## Volume per atom and band gap of crystals of space group Cm

The rows hold 11 crystals of space group Cm. Their volume per atom and band gap are calculated values, obtained with PBEsol in VASP. The mean atomic mass was not computed. It is read off the chemical formula.

| crystal | volume per atom (Å³) | band gap (eV) | mean atomic mass (u) |
|---|---|---|---|
| Si7Pb9 | 30.74 | 0.0 | 129 |
| ZnCd2TeSe2 | 28.05 | 0.5 | 96 |
| Zn3HgTe2S2 | 24.96 | 0.0 | 90 |
| MgCd2Hg3O6 | 16.10 | 0.0 | 79 |
| ZrTi2Pb3O9 | 13.12 | 2.1 | 64 |
| Al2InSbP2 | 24.62 | 1.0 | 59 |
| Al6As5P | 22.48 | 1.3 | 47 |
| TiNb2WO8 | 12.47 | 0.0 | 45 |
| NbVN2 | 9.57 | 0.0 | 43 |
| Al5Ga2InN8 | 11.26 | 2.7 | 31 |
| CoH2O2 | 7.25 | 0.0 | 19 |

The largest volume per atom belongs to Si7Pb9 (30.74 Å³), and the smallest volume per atom to CoH2O2 (7.25 Å³). Crystals with a higher mean atomic mass tend to have a larger volume per atom. MgCd2Hg3O6 breaks the tendency. With 79 u, its mean atomic mass is higher than the 59 u of Al2InSbP2. Its volume per atom of 16.10 Å³ is smaller than the 24.62 Å³ of Al2InSbP2. The crystals that contain oxygen, 4 of them, have a mean volume per atom of 12.23 Å³. For those that do not, it is 21.67 Å³.

Band gaps from PBEsol are usually smaller than measured ones.